### Calculated band gap and effective hole mass for crystals that contain lithium

Below are the band gap and effective hole mass of 6 crystals that contain lithium. We calculated them with rev-vdW-DF2, using CP2K 2026.2. The structures were relaxed beforehand with PBEsol. The mean atomic mass is not a calculated result. It follows directly from the formula.

| crystal | structure | band gap (eV) | hole mass (mₑ) | mean atomic mass (u) |
|---|---|---|---|---|
| Li4TaNb2BiO12 | R3 | 2.028 | 2.450 | 39.8 |
| Li2CdSnS4 | Pmn2_1 | 2.007 | 0.757 | 46.7 |
| Li6SbAs | Amm2 | 0.546 | 0.455 | 29.8 |
| KLi3Tl2I3Br3 | Cm | 2.544 | 0.867 | 90.8 |
| K2Li3TlI3Br3 | Cm | 3.342 | 0.916 | 77.0 |
| NaLiNb2O6 | R3 | 3.192 | 2.661 | 31.2 |

Crystals with a larger effective hole mass tend to have a larger band gap as well. The rule is not strict. Li4TaNb2BiO12 and KLi3Tl2I3Br3 break the pattern. With 2.450 mₑ against 0.867 mₑ, Li4TaNb2BiO12 has the larger effective hole mass. Its band gap of 2.028 eV is smaller than the 2.544 eV of KLi3Tl2I3Br3. NaLiNb2O6 has the largest effective hole mass in the table, at 2.661 mₑ. Li6SbAs has the smallest effective hole mass, at 0.455 mₑ.